### Computed net spin moment per atom and mean nearest-neighbour distance of films with (110) faces

The following values are calculated, not measured: net spin moment per atom and mean nearest-neighbour distance for 6 films with (110) faces, obtained with r2SCAN in the unnamed plane-wave code.

```
crystal         crystal structure                     film  net moment per atom (μB)  mean nearest-neighbour distance (Å)
La3Ce2C10(110)                  –  14 Å, Ce at the surface                       0.1                                 1.74
Co2As2O7(110)                C2/m                   14.9 Å                       0.5                                 1.75
Mn2As2O7(110)                C2/m                   15.7 Å                       0.9                                 1.76
TaAlCo2(110)              Heusler                    4.2 Å                       0.4                                 2.42
FeCo(110)               CsCl type                    6.0 Å                       2.3                                 2.42
Ta5CoMo4(110)              P4/mmm                    6.8 Å                       0.1                                 2.69
```

At the upper end of the mean nearest-neighbour distance values is Ta5CoMo4(110) with 2.69 Å. At the lower end is La3Ce2C10(110) with 1.74 Å. The mean nearest-neighbour distance does not follow the net spin moment per atom in any recognisable pattern here.